**Crystals that contain germanium: effective electron mass, density and mean nearest-neighbour distance**

Below are 10 crystals that contain germanium with their effective electron mass, density and mean nearest-neighbour distance. We computed them with r2SCAN+rVV10, using VASP.

| crystal | electron mass (mₑ) | density (g/cm³) | mean nearest-neighbour distance (Å) |
|---|---|---|---|
| ScGeBi3Te7 (P3m1) | 0.23 | 6.948 | 3.00 |
| GeBi3SbSe7 (P3m1) | 0.17 | 6.923 | 2.85 |
| GeBi2Sb2Se7 (P3m1) | 0.16 | 6.578 | 2.84 |
| Sc2Ge2Se5 (P-3m1) | 0.28 | 4.959 | 2.71 |
| Sc2Ge2S5 (P-3m1) | 0.41 | 3.528 | 2.59 |
| Ge4Se3S (Cc) | 0.26 | 5.068 | 2.51 |
| Sc2Ge2O5 (P-3m1) | 0.59 | 4.524 | 2.19 |
| CdGeO2 (P4mm) | 0.45 | 6.559 | 2.07 |
| GeSnO3 (C2/m) | 0.33 | 5.890 | 1.93 |
| Ge2OF2 (C2/m) | 1.31 | 4.277 | 1.91 |

Where the mean nearest-neighbour distance is larger, the effective electron mass is usually smaller. The trend fails for ScGeBi3Te7 and GeBi2Sb2Se7. ScGeBi3Te7 has the larger mean nearest-neighbour distance of the two, 3.00 Å against 2.84 Å. Still, its effective electron mass is larger, at 0.23 mₑ against 0.16 mₑ.